The table below lists the band gap, ionisation energy and electron affinity of 18 films with (10-10) faces, calculated with PBEsol in Quantum ESPRESSO.

| crystal | crystal structure | film | band gap (eV) | ionisation energy (eV) | electron affinity (eV) |
|---|---|---|---|---|---|
| GaF3(10-10) | R-3c | 7.2 Å | 3.642 | 9.6 | 5.941 |
| Li2ZrF6(10-10) | P-31m | 4.3 Å | 6.853 | 8.7 | 1.852 |
| Zr2HfS6(10-10) | P-3m1 | 8.1 Å | 0.779 | 6.3 | 5.518 |
| Al5GaN6(10-10) | P31m | 14.1 Å | 2.957 | 5.9 | 2.946 |
| ZnO(10-10) | – | 8 Å, O at the surface | 1.011 | 5.9 | 4.856 |
| CdSe(10-10) | wurtzite | 7.5 Å | 1.298 | 5.7 | 4.368 |
| ZnSe(10-10) | – | 14 Å, Se at the surface | 1.596 | 5.6 | 4.047 |
| MgO(10-10) | – | 14 Å, Mg at the surface | 2.911 | 5.5 | 2.572 |
| Zn4TeSe3(10-10) | – | 14 Å, Te at the surface | 0.988 | 4.9 | 3.872 |
| Pb6SeS5(10-10) | P-3m1 | 10.9 Å | 0.737 | 4.8 | 4.097 |
| RhAgO2(10-10) | P6_3/mmc | 5.3 Å | 0.201 | 4.8 | 4.609 |
| Sn2PbSe2S(10-10) | P-3m1 | 3.6 Å | 0.159 | 4.5 | 4.374 |
| Si(10-10) | P6_3/mmc | 9.9 Å, H-capped | 0.698 | 4.5 | 3.828 |
| ScInN2(10-10) | R-3m | 3.7 Å | 0.438 | 4.4 | 4.005 |
| GaSb(10-10) | wurtzite | 14.9 Å | 0.383 | 4.4 | 4.054 |
| SrNiO3(10-10) | P6_3mc | 4.6 Å | 0.965 | 3.9 | 2.913 |
| NaS(10-10) | P-62m | 11.0 Å | 0.162 | 3.7 | 3.544 |
| BaNaP(10-10) | P-62m | 13.6 Å | 0.607 | 2.4 | 1.796 |

The ionisation energy ranges from 2.4 eV for BaNaP(10-10) up to 9.6 eV for GaF3(10-10). As a rule, the ionisation energy and the band gap go up together here, though not in every case. It does not hold for RhAgO2(10-10) and SrNiO3(10-10). Here the crystal with the higher ionisation energy, RhAgO2(10-10) (4.8 eV against 3.9 eV), is also the one whose band gap is smaller (0.201 eV against 0.965 eV). Splitting the table helps here: 3 crystals contain gallium, with a mean ionisation energy of 6.6 eV, against 5.0 eV for the others.